Collected below are the longitudinal speed of sound, volume per atom and Young's modulus of 14 crystals that contain gallium, obtained from PET-OMat-S calculations carried out with UPET 0.3.1.

```
crystal       structure  longitudinal speed of sound (km/s)  volume per atom (Å³)  Young's modulus (GPa)
NaGaSe2           I-42d                               3.269                  27.7                  25.88
Ga3InBBi5           R3m                               2.878                  32.4                  42.69
GaInSb2            P3m1                               3.549                  33.4                  53.35
Ga4In2Sb3As3       P3m1                               3.954                  28.9                  67.33
Al2GaSb2As         Imm2                               4.588                  27.9                  77.38
GaFe4S8           F-43m                               4.945                  16.5                  87.24
Ga2In2AsP3         Amm2                               4.856                  24.3                  88.48
Ga2SiS            I-42d                               5.446                  22.3                  93.76
Ga4SbAsP2          Amm2                               4.849                  23.8                  94.44
YGaN2             P-4m2                               5.652                  15.0                  94.75
Ga2InAsP2            Cc                               4.996                  23.5                  96.35
Al3GaFe2             C2                               5.964                  13.0                 154.41
YSc2Ga2N5           R3m                               6.844                  11.4                 167.15
ScAl3Ga2N6         P3m1                               8.421                  11.7                 234.74
```

A higher longitudinal speed of sound generally goes along with a smaller volume per atom in this table. A comparison of Ga4In2Sb3As3 with NaGaSe2 runs the other way. With 3.954 km/s against 3.269 km/s, the longitudinal speed of sound of Ga4In2Sb3As3 is higher, while its volume per atom, 28.9 Å³ against 27.7 Å³, is larger.